Crystals of space group P-6 that contain nitrogen: calculated formation energy, density and lattice parameter c

The table below lists the formation energy, density and lattice parameter c of 11 crystals of space group P-6 that contain nitrogen, all of which were calculated with PW91 in SIESTA 5.4.2.

| crystal | formation energy (eV/atom) | density (g/cm³) | c (Å) |
|---|---|---|---|
| ZrMoN2 | −1.2692 | 7.5 | 5.87 |
| HfMoN2 | −1.2659 | 10.7 | 5.85 |
| TaNbN2 | −1.4458 | 10.8 | 5.85 |
| TaMoN2 | −0.9044 | 11.2 | 5.79 |
| TiTaN2 | −1.6213 | 9.6 | 5.73 |
| TiMoN2 | −1.2612 | 6.7 | 5.63 |
| TaVN2 | −1.3330 | 10.3 | 5.59 |
| TaCrN2 | −0.9054 | 10.4 | 5.58 |
| Sr6AlGaN6 | −1.0102 | 4.3 | 5.42 |
| Sr6AlInN6 | −0.9367 | 4.4 | 5.42 |
| BaSrH3NO6 | −1.6753 | 3.7 | 3.69 |

Among these crystals, TaMoN2 has the highest formation energy, at −0.9044 eV/atom, while BaSrH3NO6 has the lowest, at −1.6753 eV/atom. As far as this table shows, the density and the formation energy vary independently of each other. For the series TiMoN2 −1.2612 eV/atom, ZrMoN2 −1.2692 eV/atom, HfMoN2 −1.2659 eV/atom, in which one element is exchanged for heavier members of its group, the formation energy changes direction along the way.